We calculated the band gap, effective electron mass and effective hole mass of 12 crystals of three elements. The method was PBEsol, and the program was FLEUR. The results are in the table. The geometries came from an earlier relaxation with HSE06. We did not calculate the mean atomic mass. We read it off the chemical formula.

```
crystal                    mean atomic mass (u)  band gap (eV)  electron mass (mₑ)  hole mass (mₑ)
Zn2SeS (P-4m2)                            60.45          1.420                0.12             0.3
GaBN2 (P-4m2)                             27.14          3.039                0.46             0.5
TiNiGe (half-Heusler)                     59.73          0.668                0.91             0.9
LiScO2 (R-3m)                             20.97          3.776                0.56             1.1
Ca3PbF8 (Pm-3m)                           39.95          4.952                1.08             2.2
YGaO3 (cubic perovskite)                  41.33          2.731                0.48             0.8
LuGaO3 (cubic perovskite)                 58.54          2.981                0.47             0.8
AlCuO2 (R-3m)                             30.63          1.896                0.69             2.1
MgZn2P2 (P-3m1)                           43.40          0.424                0.20             0.3
SrPbO2 (P-3m1)                            81.70          0.944                0.52             0.8
YBiO3 (P3m1)                              69.18          2.588                0.52             0.6
CaPb3F8 (Pm-3m)                           67.81          4.467                2.28             2.5
```

A larger effective electron mass generally went with a larger effective hole mass. This was a tendency, not a strict rule. The tendency failed for YBiO3 and LuGaO3. YBiO3 had a larger effective electron mass (0.52 mₑ against 0.47 mₑ). But its effective hole mass of 0.6 mₑ was smaller than the 0.8 mₑ of LuGaO3. The mean effective hole mass was 1.8 mₑ for the 3 crystals that contain lead. It was 0.8 mₑ for all other crystals.